Crystals of space group P4_2/mnm that contain oxygen: lattice parameter a and effective hole mass

Here are 9 crystals of space group P4_2/mnm that contain oxygen with their lattice parameter a and effective hole mass. The values come from PBE calculations run in CP2K.

\begin{tabular}{lrr}
\hline
crystal & a (Å) & hole mass (mₑ) \\
\hline
MgO & 5.58 & 2.167 \\
In2MoO6 & 4.89 & 2.052 \\
CaTa2O6 & 4.88 & 2.466 \\
MgTa2O6 & 4.75 & 1.916 \\
Ga2MoO6 & 4.65 & 1.802 \\
TiO2 & 4.65 & 3.179 \\
Al2MoO6 & 4.54 & 1.821 \\
GeO2 & 4.51 & 1.415 \\
MgP2O6 & 4.30 & 1.782 \\
\hline
\end{tabular}

There is a rough trend. A larger lattice parameter a usually comes with a larger effective hole mass. In2MoO6 and TiO2 go against this. In2MoO6 has the larger lattice parameter a of the two (4.89 Å against 4.65 Å), yet its effective hole mass is smaller: 2.052 mₑ against 3.179 mₑ.